Computed bulk modulus, mean nearest-neighbour distance, density and transverse speed of sound for crystals of three elements

Here we collect bulk modulus, mean nearest-neighbour distance, density and transverse speed of sound of 14 crystals of three elements, each value calculated with HSEsol using the unnamed plane-wave code.

\begin{tabular}{lrrrr}
\hline
crystal & bulk modulus (GPa) & mean nearest-neighbour distance (Å) & density (g/cm³) & transverse speed of sound (km/s) \\
\hline
SrNiF6 (R-3m) & 63.5 & 1.8597 & 4.570 & 2.41 \\
YInO3 (R3c) & 165.9 & 2.1342 & 6.330 & 3.21 \\
Y3InO6 (R3) & 162.4 & 2.1743 & 5.787 & 3.40 \\
ZrTaC2 (P-3m1) & 302.4 & 2.2557 & 10.509 & 4.63 \\
ZrNbC2 (P-3m1) & 293.2 & 2.2606 & 7.367 & 5.49 \\
CrMoP2 (P-3m1) & 243.6 & 2.3261 & 6.837 & 5.09 \\
CrMoP2 (P-6m2) & 244.4 & 2.3372 & 6.838 & 5.09 \\
Y3ZnN (Pm-3m) & 90.0 & 2.5615 & 5.428 & 3.58 \\
Ta6AlNi (Pm-3) & 209.4 & 2.5981 & 14.791 & 2.39 \\
WSiGe (I4mm) & 229.8 & 2.6003 & 11.335 & 4.19 \\
NiPd2Sn (P4/mmm) & 188.3 & 2.7314 & 11.219 & 2.57 \\
HfZn3Ga3 (R-3m) & 89.7 & 2.7434 & 7.878 & 2.62 \\
HfZn3Al3 (R-3m) & 89.0 & 2.7783 & 6.066 & 3.07 \\
Cd3PbSe4 (Pm-3m) & 67.9 & 2.8720 & 7.539 & 2.03 \\
\hline
\end{tabular}

The transverse speed of sound spans from 2.03 km/s for Cd3PbSe4 to 5.49 km/s for ZrNbC2. We see a general tendency for a higher transverse speed of sound to go with a higher bulk modulus. Not every pair follows the pattern. For Y3ZnN and Ta6AlNi, the transverse speeds of sound are 3.58 km/s and 2.39 km/s, so Y3ZnN has the higher transverse speed of sound, yet the bulk moduli are 90.0 GPa and 209.4 GPa, and the bulk modulus of Y3ZnN is the lower one. One more counterexample comes from Y3InO6 and NiPd2Sn. For transverse speed of sound, we get 3.40 km/s for Y3InO6 and 2.57 km/s for NiPd2Sn. For bulk modulus, we get 162.4 GPa for Y3InO6 and 188.3 GPa for NiPd2Sn. So Y3InO6 has the higher transverse speed of sound but the lower bulk modulus. Averaged over the 3 crystals that contain nickel, the transverse speed of sound is 2.46 km/s, against 3.85 km/s for the rest.